The values below are calculated, not measured. They give the minimum optical phonon frequency and minimum direct gap of 8 crystals that contain nitrogen, from PBEsol runs in the unnamed plane-wave code.

| crystal | min. optical phonon at Γ (cm⁻¹) | minimum direct gap (eV) |
|---|---|---|
| Sc2GaN3 (C2/c) | 98.40 | 1.4 |
| Y2ScInN4 (C2/m) | 109.85 | 1.4 |
| TaCd2N3 (C2/m) | -99.78 | 1.2 |
| YAl2InN4 (I-4m2) | -265.65 | 1.1 |
| Y3InN4 (I4/mmm) | 118.97 | 0.8 |
| Y6AlGaN8 (C2/m) | 59.84 | 0.7 |
| HfSiGeN4 (Cm) | 45.32 | 0.4 |
| BePbN2 (I-42d) | 115.32 | 0.2 |

In this table, the minimum optical phonon frequency and the minimum direct gap show no clear relation.

Look for negative numbers in the frequency column. Each one is an imaginary frequency. A structure with such a frequency is not stable in this form.